Listed below are the Fermi velocity and density of states near the Fermi level of 10 crystals of space group P3m1. All values were calculated with LDA in VASP. Before the calculations, each structure was relaxed with PBE.

```
crystal,mean Fermi velocity (×10⁵ m/s),DOS within 0.2 eV of the Fermi level (states/eV per atom)
InCuAuSb,9.53,0.337
InNiCu,5.92,0.500
Si2GeC,5.05,0.249
SiGe2Pb,4.36,0.164
NiPdTeSe,4.31,0.597
TaMoCN,3.60,0.280
MnZnTeSe,3.46,0.519
TaNbC,3.11,0.317
TaWN2,2.72,0.759
GaCuS2,2.32,0.154
```

For these crystals, density of states near the Fermi level and Fermi velocity are not clearly related.